For 14 crystals that contain gallium I calculated the effective hole mass and minimum direct gap with LDA, running the calculations in CP2K. The table lists the results. I took the crystal structures as relaxed with r2SCAN and did not relax them again. The column with the mean atomic mass comes from the formulas, not from the calculations. Calculations of this kind do not show whether all of these crystals can be made, and some of them exist only on paper.

```
crystal,hole mass (mₑ),minimum direct gap (eV),mean atomic mass (u)
Ga5As4P (R3m),0.1,0.44,68
Al4GaB3As8 (Cm),0.2,0.53,51
Ga3In2B3N8 (Pm),0.6,0.57,36
Al3GaSb4 (Cc),0.1,0.67,80
Ga5As3P2 (Imm2),0.1,0.68,64
AlGaIn2N4 (Pm),0.3,0.69,48
Ga7Te10 (R32),1.9,0.78,104
Al4Ga2AsP5 (Cm),0.3,1.61,40
Al2GaInN4 (P-6m2),0.6,1.74,37
Ga2CdO4 (spinel),1.5,1.75,45
AlGaTeS2 (Imm2),1.5,1.95,58
ScGa5N6 (P3m1),0.5,2.01,40
YAl4Ga3N8 (Cm),3.2,2.67,32
Ga2O3 (R-3c),1.3,2.87,37
```

On the whole, a larger minimum direct gap goes with a larger effective hole mass in this table. Compare ScGa5N6 with Ga7Te10. With 2.01 eV against 0.78 eV, ScGa5N6 has a larger minimum direct gap, yet its effective hole mass of 0.5 mₑ is smaller than the 1.9 mₑ of Ga7Te10.